Crystals with the wurtzite structure and their calculated Debye temperature, elastic constant C12, elastic constant C33 and lattice parameter c

The table below lists the Debye temperature, elastic constant C12, elastic constant C33 and lattice parameter c of 9 crystals with the wurtzite structure, calculated with PET-OMAD-S in UPET.

| crystal | elastic Debye temperature (K) | C12 (GPa) | C33 (GPa) | c (Å) |
|---|---|---|---|---|
| GaN | 602.40 | 130.25 | 366.83 | 5.187 |
| AlN | 906.35 | 130.80 | 362.03 | 4.985 |
| GaP | 397.52 | 53.40 | 165.23 | 6.319 |
| MgO | 562.15 | 106.22 | 111.00 | 5.041 |
| CdO | 188.32 | 102.90 | 101.71 | 5.671 |
| HgS | 151.40 | 53.05 | 92.42 | 6.777 |
| CuI | 181.84 | 39.13 | 83.31 | 6.913 |
| HgSe | 137.33 | 44.59 | 79.03 | 7.096 |
| HgTe | 116.02 | 35.64 | 64.72 | 7.563 |

There is a general tendency for the elastic constant C33 to be higher in crystals whose Debye temperature is higher, with some departures. This does not hold for AlN and GaN. Although the Debye temperature of AlN is higher (906.35 K compared with 602.40 K), its elastic constant C33 is lower (362.03 GPa compared with 366.83 GPa).